Listed are 13 sheets that contain selenium together with their mean nearest-neighbour distance and in-plane Young's modulus. The values were calculated in UPET 0.3.1 with PET-MAD-S 1.6.

```
crystal	mean nearest-neighbour distance (Å)	in-plane Young's modulus (N/m)
ZrTeSe	2.77	39
SnPbSe2	2.73	43
HfSe2	2.67	62
TaSe2	2.60	68
In2SeS	2.59	54
PtSe2	2.52	64
Ga2TeSe	2.51	63
AlGa2In3Se3S3	2.49	64
Ga6Te2Se3S	2.45	68
AlGaSe2	2.44	73
Mo2SeS3	2.43	118
W2SeS3	2.43	133
Al2SeS	2.39	80
```

Among the crystals listed, ZrTeSe has the largest mean nearest-neighbour distance, at 2.77 Å, and Al2SeS the smallest, at 2.39 Å. Crystals with a larger mean nearest-neighbour distance tend, on the whole, to have a lower in-plane Young's modulus. The tendency does not hold for TaSe2 and Ga2TeSe. With a mean nearest-neighbour distance of 2.60 Å, TaSe2 exceeds Ga2TeSe (2.51 Å) in this respect, but its in-plane Young's modulus of 68 N/m is higher than that of Ga2TeSe, which is 63 N/m.